**Results for crystals that contain fluorine: elastic constant C12, elastic constant C11, density and shear modulus**

The table below lists the elastic constant C12, elastic constant C11, density and shear modulus of 6 crystals that contain fluorine, calculated with SevenNet-l3i5+D3(BJ) in SevenNet 0.13.0.

<table>
<tr><th>crystal</th><th>structure</th><th>C12 (GPa)</th><th>C11 (GPa)</th><th>density (g/cm³)</th><th>shear modulus (GPa)</th></tr>
<tr><td>GdScF6</td><td>P-3m1</td><td>71</td><td>153.97</td><td>4.729</td><td>41</td></tr>
<tr><td>LuScF6</td><td>P-3m1</td><td>63</td><td>168.70</td><td>5.361</td><td>47</td></tr>
<tr><td>Li3AgF4</td><td>R-3m</td><td>49</td><td>122.84</td><td>4.429</td><td>21</td></tr>
<tr><td>Sr2NF</td><td>R-3m</td><td>32</td><td>104.51</td><td>4.619</td><td>33</td></tr>
<tr><td>Li2TaOF5</td><td>P3_1</td><td>29</td><td>96.09</td><td>5.136</td><td>36</td></tr>
<tr><td>Cd3Br4F2</td><td>I4/mmm</td><td>23</td><td>43.10</td><td>4.168</td><td>10</td></tr>
</table>

There was a general trend in the table for the density to be higher when the shear modulus was higher. The trend did not hold for GdScF6 and Li2TaOF5: GdScF6 had the higher shear modulus (41 GPa, against 36 GPa for Li2TaOF5), but its density, 4.729 g/cm³, was lower than that of Li2TaOF5, 5.136 g/cm³. LuScF6 came out with the highest shear modulus, 47 GPa, while Cd3Br4F2 had the lowest shear modulus, 10 GPa.